**Results for crystals that contain niobium: minimum direct gaps**

Below you will find minimum direct gaps of 11 crystals that contain niobium. The numbers come from HSE06@PBE calculations run in GPAW. Structural relaxation was done separately and earlier, with PBE+D3(BJ). Unlike the other columns, mean atomic mass follows from the chemical formula alone.

```
crystal           minimum direct gap (eV)  mean atomic mass (u)
NbF5 (I4/m)                          7.01                    31
Nb2O5 (C2/c)                         4.71                    38
NbAsO4 (Pmn2_1)                      4.11                    39
NaNbCl6 (P2_1/c)                     3.87                    41
NaNbSb2O6 (P4mm)                     2.30                    46
NbCl4 (C2/m)                         1.95                    47
NbSbCl8 (Cmmm)                       2.00                    50
NbAlBr2N2 (Pm)                       3.27                    51
Nb2BiSbCl16 (C2)                     2.74                    54
NbBiBr8 (C2/m)                       1.44                    94
LuNbP2I2 (Pm)                        1.97                    97
```

Sorting by mean atomic mass mostly sorts by minimum direct gap in reverse: crystals with a higher mean atomic mass generally show a smaller minimum direct gap. Nb2BiSbCl16 goes against this: its mean atomic mass is higher than that of NbCl4 (54 u against 47 u), yet its minimum direct gap is larger (2.74 eV against 1.95 eV).

NbAlBr2N2 and NaNbSb2O6 do not follow the trend either. The mean atomic mass of NbAlBr2N2 is higher (51 u versus 46 u), while its minimum direct gap is larger (3.27 eV versus 2.30 eV for NaNbSb2O6). Of all the crystals listed, NbF5 has the largest minimum direct gap (7.01 eV) and NbBiBr8 the smallest (1.44 eV).